Here we list 18 point defects in crystals that contain sulfur together with their change in volume per atom and maximum gap near the Fermi level. The values are results of r2SCAN calculations that we run in VASP 6.6.1.

```
crystal,crystal structure,defect,change in volume (%),max. gap near the Fermi level (eV)
CdPb3S4,Pmmm,16.7% Sb,-1.368,0.2
MgSn2Se2S,P-3m1,"N-doped, cell of 24 atoms",-1.343,0.3
Pb5Se4S,Immm,25% P,-3.841,0.3
ZnHgSeS,Pmm2,"Al-doped, cell of 32 atoms",-0.467,0.6
Cu2ZnSnS4,I-4,"Na-doped, cell of 32 atoms",1.883,0.6
Pb8SeS7,P2/m,6.25% Sb,0.246,0.8
Pb2TeS,R-3m,14.3% As,-1.830,0.8
AlInS3,P6_3/mmc,25% Sn,1.067,1.0
Hf2SN2,P-3m1,"Ti-doped, cell of 30 atoms",-0.956,1.0
Cd6Se5S,Cm,10% Cl,1.602,1.0
CdS,wurtzite,"Cu-doped, cell of 36 atoms",-1.970,1.3
MgCdS2,R-3m,"In-doped, cell of 28 atoms",0.649,1.6
HfS2,I-42d,"Nb-doped, cell of 30 atoms",-1.885,2.0
MgCdS2O8,Amm2,12.5% N,-0.668,2.1
ZnS,zinc blende,"O-doped, cell of 32 atoms",-2.829,2.3
Ba3SeS2,P-6m2,8.33% La,-2.348,2.3
MgS,wurtzite,4.17% As,0.894,2.4
BaNa2S2,P-3m1,"Se-doped, cell of 30 atoms",0.884,3.5
```

The maximum gap near the Fermi level ranges from 0.2 eV for CdPb3S4 with 16.7% Sb to 3.5 eV for Se-doped BaNa2S2. We find no clear link between change in volume per atom and maximum gap near the Fermi level in these data. The 4 crystals that contain lead have a mean maximum gap near the Fermi level of 0.5 eV, the others one of 1.6 eV.